We calculated the basal-plane product of resistivity and mean free path, Fermi velocity and Drude plasma energy of 13 crystals of space group P4/mmm with PBEsol in the unnamed code, and the table summarizes the results.

```
crystal	basal-plane product of resistivity and mean free path (×10⁻¹⁶ Ω m²)	mean Fermi velocity (×10⁵ m/s)	Drude plasma energy (eV)
TiTaW2	4.8	4.9	8.03
NbIr	5.6	6.2	7.93
TaRhW2	6.3	4.1	6.36
Al3Ag	6.6	11.1	9.36
AlNi	7.4	7.1	7.19
PtIrSi2	7.8	5.7	7.52
Zn3Ni	8.4	6.6	7.31
In2Rh	8.8	7.2	6.10
Hf2AlCu	9.9	3.9	4.23
Sc2ZnGa	14.2	3.4	3.73
ZrTaGe2	14.5	4.6	4.33
TaAl	15.6	6.0	5.43
AlNi2Cu	24.0	4.5	3.90
```

Looking at the basal-plane product of resistivity and mean free path column, the largest value is 24.0 ×10⁻¹⁶ Ω m² for AlNi2Cu and the smallest is 4.8 ×10⁻¹⁶ Ω m² for TiTaW2. Crystals with a higher Drude plasma energy mostly have a smaller basal-plane product of resistivity and mean free path, though this is a tendency and not a strict rule. The trend does not hold for PtIrSi2 and TaRhW2. The Drude plasma energy is 7.52 eV for PtIrSi2 and 6.36 eV for TaRhW2, while the basal-plane product of resistivity and mean free path is 7.8 ×10⁻¹⁶ Ω m² and 6.3 ×10⁻¹⁶ Ω m² respectively, so the basal-plane product of resistivity and mean free path of PtIrSi2 is larger.